Table of longitudinal speed of sound and Young's modulus for crystals that contain aluminium

The longitudinal speed of sound and Young's modulus given here for 13 crystals that contain aluminium are calculated values, obtained with MACE-MPA-0 in MACE.

```
crystal       structure  longitudinal speed of sound (km/s)  Young's modulus (GPa)
Al6PtRu5           C2/m                                6.62                    318
Sc3AlGaInN6          Cm                                7.97                    282
Ba2AlSbO6         Fm-3m                                6.20                    205
V2ZnAl5            Cmmm                                6.92                    176
Al2B4P5N           C222                                8.41                    154
Al2Mo            P6/mmm                                6.52                    150
Al5CoPd3           Imm2                                5.42                    126
La2Al4Ni3Ag3       Amm2                                4.56                    103
AlIn2AsN2          Imm2                                5.12                     97
Al5Co              P2/m                                6.36                     92
Al4Ga2As5P           Cm                                5.68                     90
Zn2Al5             C2/m                                5.08                     53
AlInSe3            R-3c                                3.55                     33
```

Among the crystals listed, Al2B4P5N has the highest longitudinal speed of sound, at 8.41 km/s, and AlInSe3 the lowest, at 3.55 km/s. A general tendency is observed for the longitudinal speed of sound and the Young's modulus to rise together. The tendency is not followed by Al2B4P5N and Al6PtRu5. Although the longitudinal speed of sound of Al2B4P5N is higher (8.41 km/s against 6.62 km/s), its Young's modulus is lower than that of Al6PtRu5 (154 GPa against 318 GPa). Al5Co and Al5CoPd3 constitute a further case that runs counter to the tendency. The longitudinal speed of sound is higher for Al5Co, at 6.36 km/s versus 5.42 km/s, whereas the Young's modulus is lower for Al5Co (92 GPa) than for Al5CoPd3 (126 GPa). Crystals that contain nitrogen, 3 in number, average 7.17 km/s in longitudinal speed of sound, while the remaining crystals average 5.69 km/s. Al6PtRu5 and Al2Mo have nearly the same longitudinal speed of sound (6.62 km/s and 6.52 km/s), but clearly different values of Young's modulus (318 GPa and 150 GPa).